## Calculated density of states near the Fermi level and work function of films with (010) faces

This table holds calculated density of states near the Fermi level and work function for 9 films with (010) faces. The method was BLYP, and the program was SIESTA 5.4.2. The crystal structures were relaxed beforehand with PBE.

```
crystal          crystal structure    film  DOS within 0.2 eV of the Fermi level (states/eV per atom)  work function (eV)
Zr3Ru2WSi3(010)               Amm2  11.9 Å                                                       0.64               3.222
Nb2CS(010)                    Imm2   4.8 Å                                                       0.73               3.788
PtRu2(010)                    Immm   7.6 Å                                                       1.48               4.513
NbW(010)                      Cmmm   9.1 Å                                                       0.91               3.727
Pt2SiGe(010)                P2_1/m   3.7 Å                                                       0.62               4.575
Mo2C(010)                     Pbcn  12.1 Å                                                       0.65               3.473
ZrHfSi2(010)                Pmc2_1  15.9 Å                                                       0.58               3.186
Al2NiCu(010)                    Cm   8.7 Å                                                       0.40               3.791
TiVSi4(010)                   Amm2   7.0 Å                                                       0.54               3.916
```

Sorting by density of states near the Fermi level does not sort the work function in any clear way. The density of states near the Fermi level spans from 0.40 states/eV per atom for Al2NiCu(010) to 1.48 states/eV per atom for PtRu2(010).